This table holds calculated minimum direct gap, mean nearest-neighbour distance and formation energy for 16 crystals that contain aluminium. The method was PBE+D3(BJ), and the program VASP. The column for mean atomic mass is obtained from the formula of each crystal and not from the calculations.

| crystal | structure | minimum direct gap (eV) | mean atomic mass (u) | mean nearest-neighbour distance (Å) | formation energy (eV/atom) |
|---|---|---|---|---|---|
| AlBiTeSe2 | R3m | 0.7 | 104 | 2.76 | −0.42 |
| Zn2Al2S5 | P-3m1 | 0.8 | 38 | 2.42 | −0.90 |
| Al3B3As4P2 | Amm2 | 0.6 | 40 | 2.07 | 0.41 |
| AlHO2 | Pnma | 5.9 | 15 | 1.37 | −2.38 |
| AlBiS3 | P3m1 | 1.6 | 66 | 2.43 | −0.72 |
| AlIn2As3 | P3m1 | 0.2 | 80 | 2.54 | −0.23 |
| AlBN2 | R3 | 2.1 | 16 | 1.55 | −0.93 |
| Al3BN4 | Cmc2_1 | 3.9 | 18 | 1.73 | −1.26 |
| Al2Ga3B3N8 | Pmm2 | 1.9 | 25 | 1.62 | −0.51 |
| Al2AsP | R3m | 2.2 | 40 | 2.38 | −0.49 |
| AlCuS2 | I-42d | 1.9 | 39 | 2.27 | −0.88 |
| Al3SbAs2 | I-4m2 | 1.2 | 59 | 2.50 | −0.28 |
| LiAlI4 | P-4m2 | 0.2 | 90 | 2.69 | −0.88 |
| AlB5P2N4 | Cm | 1.1 | 17 | 1.57 | −0.44 |
| AlB4N5 | Fmm2 | 3.0 | 14 | 1.54 | −0.70 |
| Al3InB4N8 | Pmm2 | 0.4 | 22 | 1.59 | −0.43 |

In general, the mean atomic mass is higher where the mean nearest-neighbour distance is larger. Compared with Al3B3As4P2, Zn2Al2S5 has a larger mean nearest-neighbour distance, 2.42 Å against 2.07 Å. Its mean atomic mass, however, is lower: 38 u against 40 u. The largest mean nearest-neighbour distance in the table is that of AlBiTeSe2, at 2.76 Å, and the smallest is that of AlHO2, at 1.37 Å. Whether each of these crystals can actually be prepared is not established by such calculations. Some are known only as computed structures.